**Surface energy, electron affinity and minimum direct gap of films that contain arsenic, a worked exercise**

Consider the following 8 films that contain arsenic. Their surface energy, electron affinity and minimum direct gap were calculated using Quantum ESPRESSO 7.5 at the PBE level, and the results are given in the table.

<table>
<tr><th>crystal</th><th>crystal structure</th><th>film</th><th>surface energy (J/m²)</th><th>electron affinity (eV)</th><th>minimum direct gap (eV)</th></tr>
<tr><td>Al3Ga2As5(100)</td><td>I-4m2</td><td>6.1 Å</td><td>0.7</td><td>4.9</td><td>0.69</td></tr>
<tr><td>Al4GaAsP4(010)</td><td>Cm</td><td>3.9 Å</td><td>0.7</td><td>3.7</td><td>2.22</td></tr>
<tr><td>Al2In3SbAs4(11-20)</td><td>R3m</td><td>6.5 Å</td><td>0.5</td><td>4.6</td><td>0.44</td></tr>
<tr><td>In5As2P2N(11-20)</td><td>R3m</td><td>6.2 Å</td><td>0.5</td><td>4.4</td><td>0.71</td></tr>
<tr><td>Al4GaSb2As3(11-20)</td><td>R3m</td><td>4.2 Å</td><td>0.5</td><td>3.7</td><td>1.72</td></tr>
<tr><td>CuAsS(010)</td><td>Pnma</td><td>5.7 Å</td><td>0.4</td><td>4.0</td><td>0.93</td></tr>
<tr><td>Ga5Sb3As2(11-20)</td><td>R3m</td><td>4.3 Å</td><td>0.4</td><td>3.9</td><td>1.40</td></tr>
<tr><td>B2AsN(010)</td><td>Cm</td><td>8.4 Å</td><td>−0.5</td><td>4.2</td><td>0.90</td></tr>
</table>

Crystals with a larger electron affinity tend, on the whole, to have a smaller minimum direct gap. Compare Al3Ga2As5(100) with Al2In3SbAs4(11-20): Al3Ga2As5(100) has the larger electron affinity, 4.9 eV as against 4.6 eV, and yet its minimum direct gap (0.69 eV) is larger than that of Al2In3SbAs4(11-20) (0.44 eV).